# Computed shear modulus and longitudinal speed of sound, crystals that contain aluminium

I used UPET 0.3.1 with PET-OMat-S to calculate the shear modulus and longitudinal speed of sound of the 9 crystals that contain aluminium in this table. Mean atomic mass is taken from the formula and is not an output of the runs.

| crystal | mean atomic mass (u) | shear modulus (GPa) | longitudinal speed of sound (km/s) |
|---|---|---|---|
| AlB3As4 (Amm2) | 44.89 | 73.16 | 6.6 |
| AlInP2 (P-4m2) | 50.94 | 37.74 | 5.8 |
| Al6Sb2As3P (C2) | 55.10 | 34.96 | 5.5 |
| AlPtIr (P3m1) | 138.09 | 92.58 | 4.7 |
| AlIn3SbAsP2 (Pmm2) | 78.76 | 28.60 | 4.4 |
| AlBiS3 (P2_1/m) | 66.43 | 23.29 | 4.0 |
| AlIn2Sb3 (P3m1) | 103.65 | 19.14 | 3.6 |
| LaAlGaAu3 (P2/m) | 137.75 | 35.57 | 3.6 |
| AlPtPb (Imma) | 143.09 | 19.91 | 3.1 |

On the whole, the longitudinal speed of sound is lower where the mean atomic mass is higher. AlPtIr and AlBiS3 go against this. AlPtIr has the higher mean atomic mass of the two, 138.09 u compared with 66.43 u, but its longitudinal speed of sound, 4.7 km/s, is higher than the 4.0 km/s of AlBiS3. I split the table: the 3 crystals that contain arsenic average 5.5 km/s in longitudinal speed of sound, the remaining ones 4.1 km/s. AlB3As4 has the highest longitudinal speed of sound in the table, 6.6 km/s, and AlPtPb has the lowest longitudinal speed of sound, 3.1 km/s.